Crystals that contain oxygen: band gap and effective hole mass

Listed: band gap and effective hole mass of 9 crystals that contain oxygen, computed with LDA+U in SIESTA 5.4.2. Relaxation of the structures was done earlier, with r2SCAN, a different method. The mean atomic mass is not a calculated result. It follows from the formula.

| crystal | structure | band gap (eV) | hole mass (mₑ) | mean atomic mass (u) |
|---|---|---|---|---|
| PbTiO3 | cubic perovskite | 1.9 | 0.43 | 61 |
| TiSi2GeO8 | P-1 | 1.9 | 1.43 | 25 |
| SiGe3O8 | C2/m | 2.1 | 1.23 | 31 |
| Sr3HfTiO7 | I4mm | 2.1 | 1.37 | 50 |
| BaTiO3 | I4/m | 2.6 | 2.13 | 47 |
| MgTi2O5 | Cmcm | 3.3 | 1.05 | 25 |
| Mg2ZrHfTi2O10 | Cm | 3.4 | 2.90 | 36 |
| MgHfTiO5 | Amm2 | 3.4 | 2.76 | 41 |
| ZrHfGe2O8 | Cm | 3.7 | 2.67 | 45 |

The mean band gap is 3.4 eV for the 3 crystals that contain magnesium and 2.4 eV for all others. A larger effective hole mass mostly goes with a larger band gap here. Compare TiSi2GeO8 (effective hole mass 1.43 mₑ, band gap 1.9 eV) with MgTi2O5 (effective hole mass 1.05 mₑ, band gap 3.3 eV). TiSi2GeO8 has the larger effective hole mass, yet the smaller band gap.